## Overview of densities of states near the Fermi level in crystals of three elements

This table collects calculated densities of states near the Fermi level for 10 crystals of three elements. The calculations used r2SCAN and were carried out in VASP. Before the present calculations, each structure was relaxed with r2SCAN+rVV10. No calculation is needed for the mean atomic mass, which is fixed by the formula.

| crystal | mean atomic mass (u) | DOS within 0.2 eV of the Fermi level (states/eV per atom) |
|---|---|---|
| TlGeTe3 (P-31m) | 132 | 0.365 |
| PdMoSe4 (P2/m) | 86 | 0.610 |
| Ga4SbN3 (P3m1) | 55 | 0.125 |
| Cd3Te2Se (P-3m1) | 112 | 0.306 |
| CuSn3O4 (P4mm) | 60 | 0.201 |
| MoSnTe4 (P2/m) | 121 | 0.597 |
| PtWSe4 (P2/m) | 116 | 0.481 |
| SiPbC2 (Pmm2) | 65 | 0.303 |
| ZrMoTe4 (P-6m2) | 116 | 0.208 |
| MgCdO2 (P4/nmm) | 42 | 0.090 |

Ranked by mean atomic mass, the crystals largely follow the same ranking in density of states near the Fermi level, but the match is not exact. The tendency does not hold for TlGeTe3 and PdMoSe4. Although TlGeTe3 has a higher mean atomic mass (132 u against 86 u), its density of states near the Fermi level is lower (0.365 states/eV per atom against 0.610 states/eV per atom).